The table below lists the energy above the bulk and mean nearest-neighbour distance of 13 sheets that contain tellurium, all calculated with r2SCAN+D3(BJ) in VASP.

| crystal | form | energy above the bulk (J/m²) | mean nearest-neighbour distance (Å) |
|---|---|---|---|
| BiTeCl | single layer | 0.26 | 2.969 |
| BiSbTe2Se | 3 layers | 0.30 | 2.998 |
| SnTeS | 5 layers | 0.33 | 2.728 |
| BiSb3Te3Se3 | 2 layers | 0.33 | 2.888 |
| Bi3SbTeSe3S2 | 2 layers | 0.34 | 2.819 |
| Sb2Te3 | 3 layers | 0.34 | 3.029 |
| HfTiTe2Se2 | 2 layers | 0.38 | 2.655 |
| TaIrTe4 | single layer | 0.43 | 2.694 |
| ZrNbTe2S2 | 2 layers | 0.44 | 2.605 |
| WTeS | single layer | 0.53 | 2.523 |
| W3TeSe2S3 | 2 layers | 0.54 | 2.474 |
| PtTe | 4 layers | 0.77 | 2.596 |
| PdPtTeS | 3 layers | 0.80 | 2.467 |

The highest energy above the bulk in the table belongs to PdPtTeS, at 0.80 J/m², while BiTeCl has the lowest, at 0.26 J/m². On the whole, crystals with a higher energy above the bulk tend to have a smaller mean nearest-neighbour distance, although the trend is not without exceptions. Sb2Te3 and BiTeCl run against this tendency. Although the energy above the bulk of Sb2Te3 is higher, 0.34 J/m² as against 0.26 J/m², its mean nearest-neighbour distance (3.029 Å) is larger than that of BiTeCl (2.969 Å). For the 4 crystals that contain bismuth, the mean energy above the bulk comes to 0.31 J/m², and for the rest it comes to 0.51 J/m².